## Crystals of space group Cmcm: maximum zone-centre phonon frequency without LO shift, mean nearest-neighbour distance and minimum optical phonon frequency

This table holds 10 crystals of space group Cmcm. For each one it gives the maximum zone-centre phonon frequency without LO shift, mean nearest-neighbour distance and minimum optical phonon frequency, as calculated with HSE06 in the unnamed code.

| crystal | max. phonon at Γ, no LO shift (cm⁻¹) | mean nearest-neighbour distance (Å) | min. optical phonon at Γ (cm⁻¹) |
|---|---|---|---|
| ZrPb2 | 158 | 3.080 | 44 |
| ZrSn2 | 200 | 2.965 | 73 |
| ZrGe2 | 259 | 2.676 | 103 |
| Ti2V | 285 | 2.623 | 83 |
| MoSi2 | 374 | 2.565 | 156 |
| NbSi2 | 446 | 2.514 | 107 |
| ZrV2C | 523 | 2.265 | 146 |
| MoB | 695 | 2.074 | 206 |
| VB | 790 | 1.998 | 268 |
| MgSiO3 | 837 | 1.839 | 201 |

MgSiO3 has the highest maximum zone-centre phonon frequency without LO shift in the table, 837 cm⁻¹. ZrPb2 has the lowest, 158 cm⁻¹. Rank the crystals by mean nearest-neighbour distance, then by maximum zone-centre phonon frequency without LO shift. One ranking is the other turned around. The mean maximum zone-centre phonon frequency without LO shift is 285 cm⁻¹ for the 4 crystals that contain zirconium, and 571 cm⁻¹ for the rest. In the series ZrGe2 259 cm⁻¹, ZrSn2 200 cm⁻¹, ZrPb2 158 cm⁻¹, one element moves down its group. The maximum zone-centre phonon frequency without LO shift falls at each step.